Calculations with MACE-MPA-0 in MACE gave the mean nearest-neighbour distance, density and formation energy listed here. The table holds 10 crystals that contain nickel. Note on the mass column: it is taken from the formula, not from the calculations.

\begin{tabular}{lrrrrr}
\hline
crystal & structure & mean nearest-neighbour distance (Å) & density (g/cm³) & mean atomic mass (u) & formation energy (eV/atom) \\
\hline
NiRu & P3m1 & 2.5551 & 10.53 & 79.88 & 0.13 \\
Fe7Ni & Im-3m & 2.4855 & 7.90 & 56.20 & 0.02 \\
Ni3Au3Sn2 & Pmm2 & 2.6958 & 12.68 & 125.55 & -0.01 \\
Ni3Cu3Sn2 & R3m & 2.5736 & 9.21 & 75.52 & -0.04 \\
MnCo2Ni2Pt3 & P4mm & 2.6007 & 13.83 & 109.43 & -0.07 \\
NiGe2 & Cmce & 2.5239 & 7.33 & 67.98 & -0.17 \\
AlNi6Cu & P4/mmm & 2.5055 & 8.19 & 55.34 & -0.19 \\
TiZnNiCu & P4mm & 2.5420 & 7.28 & 58.87 & -0.21 \\
LaZnNi2 & P6\_3/mmc & 2.6475 & 8.06 & 80.42 & -0.34 \\
Co2NiRu2Si10 & R3m & 2.3557 & 5.25 & 43.97 & -0.38 \\
\hline
\end{tabular}

The mean nearest-neighbour distance ranges from 2.3557 Å for Co2NiRu2Si10 to 2.6958 Å for Ni3Au3Sn2. Mean atomic mass and mean nearest-neighbour distance tend to go together. Where the mean atomic mass is higher, the mean nearest-neighbour distance is usually larger too. NiRu and Ni3Cu3Sn2 are one exception. The mean atomic mass of NiRu is higher (79.88 u against 75.52 u). But its mean nearest-neighbour distance is smaller (2.5551 Å against 2.5736 Å).